**Density and lattice parameter a computed for crystals of space group P-6m2**

We used the unnamed code with HSE12s to calculate the density and lattice parameter a of 9 crystals of space group P-6m2, and the table summarizes what came out. The mean atomic mass listed in the table is taken from the formula rather than from the calculations.

| crystal | mean atomic mass (u) | density (g/cm³) | a (Å) |
|---|---|---|---|
| TaRuGe | 118 | 13.05 | 4.247 |
| Ta7NbN8 | 92 | 14.65 | 5.873 |
| RuMoGe | 90 | 10.56 | 4.199 |
| NbRuGe | 89 | 9.82 | 4.246 |
| VRuGe | 75 | 9.15 | 4.137 |
| TaNb7N8 | 59 | 9.43 | 5.886 |
| TaNi6Si4 | 59 | 8.45 | 6.503 |
| ZrNi6Si4 | 51 | 7.08 | 6.514 |
| TiNi6Si4 | 47 | 6.72 | 6.521 |

Across the table, the lattice parameter a ranges from 4.137 Å for VRuGe to 6.521 Å for TiNi6Si4. As a rule, though not in every case, the crystals with a higher mean atomic mass are those with a smaller lattice parameter a.

TaRuGe and VRuGe go against this tendency: with a mean atomic mass of 118 u, TaRuGe exceeds VRuGe (75 u) in this respect, yet its lattice parameter a, 4.247 Å, is larger than that of VRuGe, 4.137 Å. The 4 crystals that contain germanium have a mean lattice parameter a of 4.207 Å, compared with 6.259 Å for the others.